Work function and mean nearest-neighbour distance across films that contain phosphorus

This table lists the work function and mean nearest-neighbour distance of 10 films that contain phosphorus. We calculate all values with PBEsol in VASP.

| crystal | crystal structure | film | work function (eV) | mean nearest-neighbour distance (Å) |
|---|---|---|---|---|
| TaP2(100) | C2/m | 11.6 Å | 3.89 | 2.41 |
| NbP(110) | I4_1md | 7.0 Å | 3.99 | 2.45 |
| TaNbP2(11-20) | P-6m2 | 8.2 Å | 4.19 | 2.47 |
| Al3SbP2(110) | – | 12 Å, Sb at the surface | 4.37 | 2.39 |
| VNiP(110) | half-Heusler | 3.8 Å | 4.37 | 2.28 |
| CrMoP4(100) | – | 7 Å, Mo at the surface | 4.55 | 2.34 |
| Ta2AsP(010) | Imm2 | 10.2 Å | 4.74 | 2.51 |
| Pd3P(010) | Pnma | 7.4 Å | 4.84 | 2.28 |
| WP(10-10) | wurtzite | 5.2 Å | 4.87 | 2.44 |
| TaNbAsP(010) | Imm2 | 3.4 Å | 4.98 | 2.44 |

TaP2(100) shows the smallest work function (3.89 eV), while TaNbAsP(010) shows the largest (4.98 eV). We see no clear link between the work function and the mean nearest-neighbour distance across this table.